Volumes per atom of crystals with the spinel structure

The table lists the volumes per atom of 9 crystals with the spinel structure, calculated with PET-OMat-S in UPET. We take the mean atomic mass from the chemical formula. No calculation is needed for it.

```json
[
  {"crystal": "Y2MgSe4", "mean atomic mass (u)": 74.0, "volume per atom (Å³)": 28.5},
  {"crystal": "Sc2ZnSe4", "mean atomic mass (u)": 67.3, "volume per atom (Å³)": 24.3},
  {"crystal": "ZnAl2Se4", "mean atomic mass (u)": 62.2, "volume per atom (Å³)": 21.8},
  {"crystal": "In2CdO4", "mean atomic mass (u)": 58.0, "volume per atom (Å³)": 14.5},
  {"crystal": "ZnAl2S4", "mean atomic mass (u)": 35.4, "volume per atom (Å³)": 18.3},
  {"crystal": "AlNi2O4", "mean atomic mass (u)": 29.8, "volume per atom (Å³)": 9.8},
  {"crystal": "Na2MoO4", "mean atomic mass (u)": 29.4, "volume per atom (Å³)": 13.9},
  {"crystal": "ZnAl2O4", "mean atomic mass (u)": 26.2, "volume per atom (Å³)": 9.8},
  {"crystal": "FeAl2O4", "mean atomic mass (u)": 24.8, "volume per atom (Å³)": 10.0}
]
```

Each step down the group raises the volume per atom, as the series ZnAl2O4 9.8 Å³, ZnAl2S4 18.3 Å³, ZnAl2Se4 21.8 Å³ shows. When we move to crystals whose volume per atom is larger, the mean atomic mass mostly becomes higher too. The tendency does not hold for FeAl2O4 and AlNi2O4. Although FeAl2O4 has a larger volume per atom (10.0 Å³ against 9.8 Å³), its mean atomic mass is lower than that of AlNi2O4 (24.8 u against 29.8 u). If we average over the 3 crystals that contain selenium, we obtain a volume per atom of 24.9 Å³. The remaining crystals give 12.7 Å³.